With VASP, the density of states near the Fermi level, mean nearest-neighbour distance, density and formation energy were computed at the PBE level for 9 crystals that contain barium, which are collected in the following table. With PBE, volumes usually come out slightly too large, so the densities are slightly too low.

```
crystal,DOS within 0.2 eV of the Fermi level (states/eV per atom),mean nearest-neighbour distance (Å),density (g/cm³),formation energy (eV/atom)
BaVBi2 (I4/mmm),0.830,3.1256,7.7,-0.25
BaZrRuPbO6 (P4mm),0.317,2.1737,7.5,-2.10
BaPd2As2 (P4/mmm),0.394,2.7624,7.4,-0.77
Ba2HfCrO6 (P4/mmm),0.386,2.1648,7.3,-2.81
BaSrRhO4 (I4mm),0.505,2.1896,6.2,-1.93
BaLaAl2Ge2 (Pmm2),0.414,2.8019,5.1,-0.55
BaTiInSi2 (Cmmm),0.508,2.7320,5.0,-0.18
BaSi2 (CdI2 type),0.328,2.7339,4.2,-0.37
Ba3Na2Sr3 (R3m),1.401,4.1324,2.7,0.06
```

For most crystals in the table, a higher density of states near the Fermi level is accompanied by a higher formation energy. Against this tendency, the formation energy of BaSrRhO4 (−1.93 eV/atom) is lower than that of BaSi2 (−0.37 eV/atom), even though the density of states near the Fermi level of BaSrRhO4 (0.505 states/eV per atom) is higher than that of BaSi2 (0.328 states/eV per atom). Of all entries, Ba3Na2Sr3 has the highest density of states near the Fermi level, at 1.401 states/eV per atom, and BaZrRuPbO6 the lowest, at 0.317 states/eV per atom.